This table summarises the distance to the site's neighbours and change in volume per atom of 10 point defects in crystals that contain silicon. Each value comes from a PET-OMat-S calculation run in UPET.

```
crystal   crystal structure                     defect  mean distance to neighbours (Å)  change in volume (%)
CaIn2Si2               P4mm                   8.33% Mg                             3.04                 -0.76
TiSi2                  Cmcm                      25% W                             2.68                 -0.55
CoNi3Si8               Cmmm                   6.25% Ge                             2.58                  1.24
Si3Sn                 P-4m2                     25% In                             2.56                  0.13
NiSi                  P2_13                   12.5% Cu                             2.48                  1.84
Si7Ge5                   Cm                   14.3% Ga                             2.46                  1.54
Si                     C2/m                   2.08% Al                             2.44                  0.71
SiC                     R3m                   4.17% Al                             2.00                  0.83
Si4SnC5                 I-4  N-doped, cell of 40 atoms                             1.95                 -0.65
Si3C2                    Cm                    16.7% B                             1.61                 -7.72
```

The distance to the site's neighbours does not appear to follow the change in volume per atom in any consistent way here. For the 3 entries that contain carbon, the mean change in volume per atom comes to -2.51 %. For all other entries it is 0.59 %.